Computed work function, net spin moment per atom and density of states near the Fermi level for films that contain cobalt

We calculated the work function, net spin moment per atom and density of states near the Fermi level of 8 films that contain cobalt using optB86b-vdW as implemented in VASP 6.6.1, and the results are collected in the following table. The crystal structures used in these calculations had previously been relaxed at the PBEsol level.

| crystal | crystal structure | film | work function (eV) | net moment per atom (μB) | DOS within 0.2 eV of the Fermi level (states/eV per atom) |
|---|---|---|---|---|---|
| MnAlCoSn(110) | – | 8 Å, Sn at the surface | 4.4 | 0.5 | 0.71 |
| CoAg(11-20) | WC type | 9.3 Å | 4.5 | 0.8 | 1.22 |
| LaCo2As2(101) | I4/mmm | 11.2 Å | 4.6 | 0.2 | 0.63 |
| CoRh(11-20) | R-3m | 7.8 Å | 4.6 | 1.1 | 1.56 |
| AlFeCo2(010) | – | 8 Å, Al at the surface | 4.8 | 1.2 | 0.96 |
| Co3B(100) | Pnma | 7.6 Å | 4.9 | 0.9 | 1.02 |
| MnCo(110) | CsCl type | 9.9 Å | 4.9 | 2.0 | 1.18 |
| FeCo(010) | Cmmm | 16.0 Å | 5.1 | 2.2 | 0.99 |

A larger net spin moment per atom is mostly found in crystals whose work function is also larger. For LaCo2As2(101) and CoAg(11-20) the tendency does not hold. With 4.6 eV, the work function of LaCo2As2(101) is larger than the 4.5 eV of CoAg(11-20), yet its net spin moment per atom, 0.2 μB, is smaller than 0.8 μB. The net spin moment per atom ranges from 0.2 μB for LaCo2As2(101) to 2.2 μB for FeCo(010).